Below are 16 point defects in crystals that contain tungsten with their maximum shift of a host atom, defect formation energy and outward shift of the neighbours. All values were calculated in VASP 6.6.1 at the PBE level.

| crystal | crystal structure | defect | max. shift of a host atom (Å) | defect formation energy (eV) | mean outward shift of neighbours (Å) |
|---|---|---|---|---|---|
| ZrWS2 | Pmm2 | Zr-on-W antisite, cell of 32 atoms | 0.11 | −3.4 | 0.04 |
| Ir2RuWO8 | Cmmm | W-on-Ir antisite, cell of 24 atoms | 0.12 | −3.2 | −0.05 |
| TaNb2AlW4 | P4/mmm | W-on-Al antisite, cell of 32 atoms | 0.06 | −1.0 | −0.04 |
| W3MoSi7Ge | Amm2 | Mo-on-W antisite (next to 10 Si), cell of 24 atoms | 0.00 | −0.5 | 0.00 |
| Al10WMo | P312 | W-on-Al antisite (site 2 of 5), cell of 36 atoms | 0.05 | 1.0 | 0.00 |
| TiW | CsCl type | W vacancy, cell of 31 atoms | 0.12 | 1.6 | −0.04 |
| WSiGe | I4mm | Si vacancy, cell of 26 atoms | 0.23 | 1.6 | −0.01 |
| Hf3WO8 | Amm2 | O vacancy (site 6 of 6), cell of 23 atoms | 0.63 | 2.5 | −0.16 |
| W2MoSi6 | C2/m | Si vacancy (next to 3 Mo, 5 Si and 2 W), cell of 26 atoms | 0.11 | 2.6 | −0.02 |
| TiAl6W | P4/mmm | Ti vacancy, cell of 31 atoms | 0.12 | 2.7 | −0.02 |
| Ru3WO8 | P2/m | O vacancy (site 2 of 4), cell of 23 atoms | 0.15 | 3.5 | −0.12 |
| ReWO6 | P4/mmm | O vacancy (next to 2 W), cell of 31 atoms | 0.15 | 3.7 | 0.09 |
| WS3 | P4/ncc | S-on-W antisite, cell of 32 atoms | 0.42 | 3.9 | 0.18 |
| HfW2 | cubic Laves | W vacancy, cell of 23 atoms | 0.09 | 4.0 | −0.09 |
| HfWN2 | P-6 | Hf vacancy (3-fold site), cell of 35 atoms | 0.07 | 4.8 | 0.05 |
| WMo2Se4S2 | – | Mo vacancy (next to 6 Se), sheet, cell of 26 atoms | 0.08 | 5.7 | −0.02 |

In this table the maximum shift of a host atom and the outward shift of the neighbours show no clear relation. The S-on-W antisite in WS3 has the largest outward shift of the neighbours, at 0.18 Å. The O vacancy in Hf3WO8 has the smallest, at −0.16 Å. Split by whether they contain sulfur: 3 crystals do, with a mean outward shift of the neighbours of 0.07 Å, and the rest average −0.03 Å. The defect energies are for neutral defects, with atoms exchanged with the pure elements.